### Calculated density and volume per atom of crystals that contain hafnium

Listed below are 15 crystals that contain hafnium together with their density and volume per atom, as calculated in GPAW 26.7.0 at the PBE+D3(BJ) level. The mean atomic mass in the table is not a calculated result. It follows directly from the chemical formula.

```
crystal            density (g/cm³)  volume per atom (Å³)  mean atomic mass (u)
Hf3VSe4S4 (P-3m1)              6.6                21.693                    86
Hf3TeSe5 (R3)                  7.8                25.170                   118
Hf2VSe2S4 (Cm)                 6.2                20.695                    77
ZrHfTiS6 (P3m1)                4.6                20.487                    57
HfTeS (P6_3mc)                 7.4                25.159                   113
Hf3Te2Se4 (P-3m1)              8.0                25.617                   123
ZrHf2Se6 (C2/m)                7.0                24.258                   102
ZrHfBr2N2 (Pmm2)               6.0                21.166                    76
Hf2TeSe3 (P3m1)                7.9                25.272                   120
Hf3Se5S (P3m1)                 7.5                23.741                   107
ZrHf2S6 (C2/m)                 5.5                21.660                    71
HfTaTe2S2 (P2/m)               8.0                23.355                   113
Hf2VTe3Se3 (P3m1)              7.6                24.790                   114
HfSnSe4 (P-3m1)                6.8                24.992                   102
ZrHfTiTe6 (P3m1)               7.4                27.083                   120
```

There is a tendency, rather than a strict rule, for a larger volume per atom to accompany a higher mean atomic mass. The trend does not hold for HfSnSe4 and HfTaTe2S2. Although the volume per atom of HfSnSe4 is larger (24.992 Å³ against 23.355 Å³), its mean atomic mass of 102 u is lower than the 113 u of HfTaTe2S2. The tendency fails too for ZrHf2S6 relative to Hf2VSe2S4. The volume per atom of ZrHf2S6 is larger (21.660 Å³ and 20.695 Å³ respectively), but its mean atomic mass is lower (71 u and 77 u respectively).